The values of work function and net spin moment per atom shown here for 19 films with (001) faces were obtained from calculations with PBEsol, run in GPAW.

| crystal | crystal structure | film | work function (eV) | net moment per atom (μB) |
|---|---|---|---|---|
| MnFeNi2(001) | – | 8 Å, Mn at the surface | 4.119 | 1.9 |
| HfTiZn(001) | – | 11 Å, Hf at the surface | 4.324 | 0.1 |
| CrSb2(001) | Pnnm | 7.9 Å | 4.341 | 1.1 |
| MnSi(001) | P2_13 | 6.7 Å | 4.384 | 0.8 |
| MnGaFeAs(001) | P2_1 | 14.0 Å | 4.493 | 0.9 |
| VCr2O6(001) | P4_2/mnm | 8.6 Å | 4.511 | 0.6 |
| Co3Pd2(001) | C2/m | 4.1 Å | 4.542 | 1.3 |
| Fe2Si(001) | I4/mmm | 13.2 Å | 4.674 | 1.0 |
| FeNi(001) | Pmma | 4.3 Å | 4.708 | 1.8 |
| Co(001) | fcc | 6.9 Å | 4.751 | 1.7 |
| Ni4Pd(001) | C2/m | 10.6 Å | 4.763 | 0.6 |
| Mn2PtIr(001) | C2/m | 4.3 Å | 4.794 | 1.9 |
| MnAu2(001) | I4/mmm | 17.4 Å | 4.954 | 1.4 |
| Fe2Co(001) | – | 12 Å, Fe at the surface | 4.955 | 2.3 |
| FeNi2Ru(001) | – | 9 Å, Ru at the surface | 4.999 | 1.1 |
| GaMo4S8(001) | F-43m | 9.7 Å | 5.031 | 0.0 |
| Ni(001) | fcc | 5.2 Å | 5.047 | 0.7 |
| Co3Ru2(001) | – | 9 Å, Ru at the surface | 5.197 | 0.9 |
| Co5Pt(001) | P2/m | 6.1 Å | 5.234 | 1.5 |

The largest work function in the table belongs to Co5Pt(001) (5.234 eV), the smallest to MnFeNi2(001) (4.119 eV). The net spin moment per atom and the work function vary largely independently of one another across the table. The 5 crystals that contain cobalt have a mean work function of 4.936 eV, compared with 4.653 eV for the others.